**Calculated effective electron mass and band gap for crystals of space group Pm**

For 8 crystals of space group Pm, I give the effective electron mass and band gap below. These are calculated values, obtained with PBEsol as implemented in the unnamed plane-wave code. The column for mean atomic mass is derived from each formula, not computed.

```
crystal,mean atomic mass (u),electron mass (mₑ),band gap (eV)
Li4Mg2SiGeO8,19.1,0.469,4.2
Al4SnPbO8,40.1,0.845,3.6
ZrHfSi4N8,35.3,0.746,2.2
HfSi4CN8,29.6,0.695,1.7
BaCaSn2O6,51.1,0.195,1.1
YMgGaSnN4,44.7,0.173,0.8
MgZn2CdO4,41.4,0.168,0.8
AlIn5As3P3,76.6,0.035,0.4
```

Of all entries, Li4Mg2SiGeO8 shows the largest band gap, 4.2 eV. At the other end is AlIn5As3P3, with 0.4 eV. On the whole, the band gap follows the effective electron mass: a larger effective electron mass mostly comes with a larger band gap.

ZrHfSi4N8 and Li4Mg2SiGeO8 do not fit the tendency. With 0.746 mₑ against 0.469 mₑ, ZrHfSi4N8 has the larger effective electron mass, while its band gap of 2.2 eV is smaller than the 4.2 eV of Li4Mg2SiGeO8. For the 3 entries that contain silicon, the mean band gap comes to 2.7 eV. For the others it is 1.3 eV.